## Point defects in crystals that contain sulfur: distance to the site's neighbours, substitution energy and change in volume per atom

Listed here are 18 point defects in crystals that contain sulfur with their distance to the site's neighbours, substitution energy and change in volume per atom, calculated at the PET-OMat-S+D3(BJ) level using UPET.

```
crystal     crystal structure                      defect  mean distance to neighbours (Å)  substitution energy (eV)  change in volume (%)
GaInS3                    R3c  Si-doped, cell of 40 atoms                           2.3531                      0.39                −0.688
W4SeS7                   P3m1  Bi-doped, cell of 36 atoms                           2.8525                      2.52                 1.845
Hf5Se4S6                 P3m1  Bi-doped, cell of 45 atoms                           2.7386                      4.69                 1.171
ZnS                    P6_3mc  Cr-doped, cell of 32 atoms                           2.3420                      1.30                 0.127
CuInS2                  I-42d  Ag-doped, cell of 32 atoms                           2.4971                      0.34                 1.799
ZrSn2Se5S                P3m1  Al-doped, cell of 36 atoms                           2.5941                     −0.44                −1.615
CdS               zinc blende  Pd-doped, cell of 32 atoms                           2.4153                      2.37                −1.057
WSeS                    P-6m2  Mo-doped, cell of 36 atoms                           2.5207                     −0.38                −0.136
MgCu2SiS4              Pmn2_1  Sb-doped, cell of 32 atoms                           2.5168                      2.57                 2.944
Al2SeS                  P-6m2   P-doped, cell of 32 atoms                           2.3222                      2.04                 0.273
HfS3                   P2_1/m  Ge-doped, cell of 32 atoms                           2.8149                      4.06                 0.081
TiSn2S6                 P-3m1  Ta-doped, cell of 36 atoms                           2.4763                      0.65                 0.527
CdHgSeS                   R3m  Bi-doped, cell of 28 atoms                           2.7923                      1.17                 2.118
Cd2HgTe2S                P3m1   I-doped, cell of 24 atoms                           3.0550                     −0.40                 0.885
Ga2In2Se3S               P3m1  Sn-doped, cell of 32 atoms                           2.6539                      0.80                 1.381
TiPb2S6                 P-3m1  In-doped, cell of 36 atoms                           2.6143                     −0.70                −1.566
Hf2PtS6                 P-3m1   P-doped, cell of 36 atoms                           2.5362                      2.61                −0.742
SbSI                     Pnma  Se-doped, cell of 24 atoms                           2.7366                      1.30                −2.071
```

In this table, the substitution energy and the change in volume per atom show no clear relation to each other. The defect energies are for neutral defects, with atoms exchanged with the pure elements.